In the unnamed code, with PBEsol, the effective electron mass and minimum optical phonon frequency were calculated for 9 crystals of space group Cm, and the table reports the results.

```
crystal	electron mass (mₑ)	min. optical phonon at Γ (cm⁻¹)
Y2ScBN4	1.10	114.78
Sc2SiSnO7	0.61	79.85
ScAlGa2O6	0.34	105.98
Si4SnC5	0.29	152.90
ScAlIn2N4	0.21	92.74
MgHgS2	0.16	25.70
AlGaInP3	0.15	79.42
GaIn3P4	0.06	53.85
Ga3SbAsP	0.04	60.55
```

The minimum optical phonon frequency and the effective electron mass tend to rise together: crystals with a higher minimum optical phonon frequency mostly show a larger effective electron mass. Compare Si4SnC5 and Sc2SiSnO7. Although the minimum optical phonon frequency of Si4SnC5 is higher (152.90 cm⁻¹ against 79.85 cm⁻¹), its effective electron mass (0.29 mₑ) is smaller than the 0.61 mₑ of Sc2SiSnO7. A further case runs counter to this pattern. Of the two, Ga3SbAsP has the higher minimum optical phonon frequency (60.55 cm⁻¹, against 25.70 cm⁻¹ for MgHgS2), and still its effective electron mass is smaller, with 0.04 mₑ compared with 0.16 mₑ. Nearly equal in minimum optical phonon frequency, at 79.85 cm⁻¹ and 79.42 cm⁻¹, Sc2SiSnO7 and AlGaInP3 still differ clearly in effective electron mass, at 0.61 mₑ and 0.15 mₑ. Calculations of this kind do not show whether all of these crystals can be made, and some exist only on paper.